**Effective hole mass, effective electron mass and formation energy for a set of crystals that contain zirconium**

For 12 crystals that contain zirconium, the table gives the effective hole mass, effective electron mass and formation energy as obtained from PBEsol calculations carried out with GPAW 26.7.0. The mean atomic mass is simply obtained from the formula, whereas the other values come from the calculations.

```
crystal             hole mass (mₑ)  electron mass (mₑ)  mean atomic mass (u)  formation energy (eV/atom)
ZrTi3S4O4 (Cm)                2.18               1.540                 35.59                     -2.1434
ZrAl2PbO6 (R32)               1.22               1.285                 44.84                     -2.6045
ZrHfTi2O8 (I-4m2)             3.50               1.249                 41.12                     -3.2252
Zr2TiSiO8 (C2/m)              2.00               0.976                 32.20                     -3.0827
ZrSi4C5 (I-4)                 1.29               0.952                 26.36                     -0.0966
Sr2ZrTiO6 (Fm-3m)             1.21               0.574                 41.03                     -3.2877
Zr2HfSnO8 (Amm2)              1.49               0.531                 50.64                     -3.0424
Zr2GeSnO8 (I-42m)             2.02               0.429                 41.81                     -2.5938
ZrSi2GeO8 (I-4m2)             1.97               0.384                 29.00                     -2.5095
Sr2ZrPbO6 (P4/m)              1.18               0.332                 56.97                     -2.5729
BaZrPb2O7 (Imma)              0.98               0.263                 68.63                     -1.9029
ZrTiSn2O6 (P4/mmm)            0.34               0.239                 47.25                     -2.3157
```

Of the crystals listed, ZrTi3S4O4 has the largest effective electron mass, 1.540 mₑ, and ZrTiSn2O6 the smallest, 0.239 mₑ. On the whole, the effective hole mass is larger where the effective electron mass is larger. ZrAl2PbO6 and Zr2GeSnO8 go against this trend. ZrAl2PbO6 has the larger effective electron mass of the two (1.285 mₑ against 0.429 mₑ), yet its effective hole mass, 1.22 mₑ, is smaller than that of Zr2GeSnO8, 2.02 mₑ. Taking the 3 crystals that contain tin as one group and the rest as another, the mean effective electron mass comes to 0.400 mₑ and 0.839 mₑ.